### Computed values of distance to the site's neighbours and change in volume per atom for point defects in crystals that contain nitrogen

The table below lists the distance to the site's neighbours and change in volume per atom of 11 point defects in crystals that contain nitrogen, as calculated with PBE in GPAW.

```
crystal    crystal structure                                          defect  mean distance to neighbours (Å)  change in volume (%)
Hf3CN2                 P-3m1                                        16.7% Pb                            2.885                  11.6
Al2PN                    R3m                                          25% Ge                            2.391                   0.3
HfWN2                  P-6m2                                          25% Zr                            2.363                   0.2
YScInN3                 Imm2  16.7% C, −1% biaxial strain in the (100) plane                            2.360                   1.2
Si3N4                 P6_3/m                      Se-doped, cell of 28 atoms                            2.316                   5.2
InN                 wurtzite                                          25% Pb                            2.305                   5.8
Zr2HfTiN4               Cmmm                                           25% C                            2.247                   1.7
Hf3TiN4                 Cmmm                                         16.7% W                            2.239                  -1.9
SiGe5N8                  I-4                                          10% Bi                            2.167                   4.8
InAlN2                  P3m1   25% O, +1% biaxial strain in the (0001) plane                            2.161                   3.1
Si3Ge9N16                 P1                      Sn-doped, cell of 28 atoms                            2.013                   2.4
```

The distance to the site's neighbours and the change in volume per atom appear to vary independently of each other in this set. At one end of the range lies Hf3CN2 with 16.7% Pb, whose distance to the site's neighbours of 2.885 Å is the largest in the table. At the other end lies Sn-doped Si3Ge9N16, with 2.013 Å.